Films with (110) faces: electron affinity, ionisation energy and band gap

Using PySCF 2.15.1, the electron affinity, ionisation energy and band gap were calculated at the LDA level for 9 films with (110) faces, and the values are summarised in the following table. The structures were not relaxed in this step but had already been optimised with PBE.

| crystal | crystal structure | film | electron affinity (eV) | ionisation energy (eV) | band gap (eV) |
|---|---|---|---|---|---|
| CaSe(110) | rock salt | 6.3 Å | 3.2 | 4.13 | 0.920 |
| BAs(110) | zinc blende | 10.2 Å | 4.8 | 5.33 | 0.481 |
| InAs(110) | zinc blende | 13.1 Å | 4.6 | 4.95 | 0.398 |
| BSb(110) | – | 8 Å, Sb at the surface | 4.7 | 5.06 | 0.333 |
| CdTe(110) | zinc blende | 9.4 Å | 4.1 | 5.48 | 1.374 |
| AlSb(110) | zinc blende | 13.2 Å | 4.3 | 5.01 | 0.704 |
| BP(110) | zinc blende | 8.0 Å | 5.3 | 5.86 | 0.507 |
| Ga5Sb2As3(110) | – | 10 Å, Sb at the surface | 4.4 | 4.62 | 0.272 |
| SnSeS(110) | Imma | 13.5 Å | 5.6 | 5.99 | 0.337 |

In general, the electron affinity tends to be larger where the ionisation energy is higher. This tendency is not without exceptions. CdTe(110) has a higher ionisation energy than InAs(110) (5.48 eV against 4.95 eV), yet its electron affinity is smaller (4.1 eV against 4.6 eV). Of the crystals considered, SnSeS(110) has the highest ionisation energy, at 5.99 eV, whereas CaSe(110), at 4.13 eV, has the lowest.